**Values of maximum atomic spin moment and volume per atom calculated for crystals that contain fluorine**

For 9 crystals that contain fluorine, the maximum atomic spin moment and volume per atom were calculated with PBE+U. The calculations were performed with VASP, and the results are collected in the table.

| crystal | max. spin moment of an atom (μB) | volume per atom (Å³) |
|---|---|---|
| KMnOF3 (Pbam) | 3.47 | 15.02 |
| LiCrTl2F6 (Fm-3m) | 2.91 | 14.70 |
| Na2AlFeF7 (Imma) | 3.78 | 12.80 |
| V3AgF10 (Fdd2) | 1.91 | 14.77 |
| Cs3Mn2F7 (I4/mmm) | 4.67 | 19.15 |
| RbVO2F2 (Pnma) | 0.00 | 19.87 |
| Sr2MgMn2F10 (C2/m) | 4.67 | 13.88 |
| Li4VF7 (F-43m) | 1.90 | 12.43 |
| Mg2Fe2OF6 (Fd-3m) | 3.78 | 11.79 |

Averaged over the 3 crystals that contain vanadium, the maximum atomic spin moment is 1.27 μB. For the other crystals, the average is 3.88 μB. For the crystals in the table, the maximum atomic spin moment gives no clear indication of the volume per atom.